We calculated the basal-plane product of resistivity and mean free path, c-axis Drude plasma energy and Fermi velocity of 18 crystals that contain aluminium with r2SCAN, using the unnamed code. The results are shown in the table below. The crystal structures used here were relaxed beforehand with a different method, PBEsol.

| crystal | structure | basal-plane product of resistivity and mean free path (×10⁻¹⁶ Ω m²) | c-axis Drude plasma energy (eV) | mean Fermi velocity (×10⁵ m/s) |
|---|---|---|---|---|
| TiAlRhIr | P4mm | 7.8 | 2.108 | 3.3 |
| TiAlCoPt | P4mm | 7.5 | 2.497 | 3.2 |
| NbAlCN | P3m1 | 11.5 | 2.512 | 2.3 |
| NbAlRu2 | P4/mmm | 16.7 | 2.780 | 4.8 |
| VAl2 | P6/mmm | 12.2 | 3.731 | 2.5 |
| AlCuRu | I4mm | 6.4 | 4.296 | 3.1 |
| TiAlCuRh | P4mm | 10.4 | 4.384 | 3.5 |
| Ti2AlCu | I4/mmm | 6.4 | 4.413 | 3.3 |
| TiAlCu | I4mm | 14.3 | 4.599 | 3.3 |
| Al2CuIr | P4/mmm | 8.6 | 5.114 | 7.3 |
| NbAlPC | P3m1 | 21.4 | 5.317 | 5.5 |
| TiAlNiRh | P4mm | 13.0 | 5.501 | 3.3 |
| NbAl | I4_1/amd | 17.9 | 5.670 | 4.8 |
| AlNiPt | I4mm | 9.6 | 5.995 | 5.5 |
| AlNiCu | I4mm | 7.2 | 6.969 | 6.8 |
| Al2CuRh | P4/mmm | 15.6 | 7.147 | 7.4 |
| Al2CuPt | P4/mmm | 10.2 | 8.063 | 10.7 |
| Al3Ag | P-6m2 | 8.1 | 8.972 | 10.6 |

Comparing any two crystals in the table, the one with the higher Fermi velocity will usually have the higher c-axis Drude plasma energy too. This is a general pattern rather than a rule without exceptions. We can see an exception when we compare TiAlRhIr with VAl2. TiAlRhIr has the higher Fermi velocity (3.3 ×10⁵ m/s against 2.5 ×10⁵ m/s), and yet its c-axis Drude plasma energy of 2.108 eV is lower than the 3.731 eV of VAl2. The c-axis Drude plasma energy spans a range from 2.108 eV for TiAlRhIr up to 8.972 eV for Al3Ag. These are the lowest and highest values in the table.